For 9 crystals with the half-Heusler structure, the elastic constant C12, elastic constant C11 and lattice parameter a were computed with the chgnet package using CHGNet 0.3.0. The values are collected in the table below. Strictly speaking, the mean atomic mass is not an outcome of the calculations but a consequence of the composition given by the formula.

| crystal | C12 (GPa) | C11 (GPa) | a (Å) | mean atomic mass (u) |
|---|---|---|---|---|
| ScNiBi | 77.9 | 114.51 | 6.27 | 104.21 |
| MnPtSb | 82.7 | 85.88 | 6.26 | 123.93 |
| ScNiSb | 70.4 | 85.35 | 6.13 | 75.14 |
| MnCuSb | 87.5 | 108.99 | 6.07 | 80.08 |
| LiZnAs | 34.4 | 62.29 | 5.98 | 49.08 |
| MnNiSb | 70.9 | 124.28 | 5.92 | 78.46 |
| LiZnP | 44.6 | 72.41 | 5.73 | 34.43 |
| ScNiP | 141.2 | 190.23 | 5.68 | 44.87 |
| LiZnN | 84.5 | 207.84 | 4.93 | 28.78 |

At the upper end of the lattice parameter a values stands ScNiBi with 6.27 Å. The lower end is held by LiZnN, with 4.93 Å. A larger lattice parameter a generally goes along with a higher mean atomic mass in this table. The tendency is not without exceptions. Thus ScNiBi has a larger lattice parameter a than MnPtSb (6.27 Å against 6.26 Å), yet its mean atomic mass is lower: 104.21 u compared with 123.93 u. A clear trend appears in LiZnN 4.93 Å, LiZnP 5.73 Å, LiZnAs 5.98 Å: with each step down the group, the lattice parameter a increases.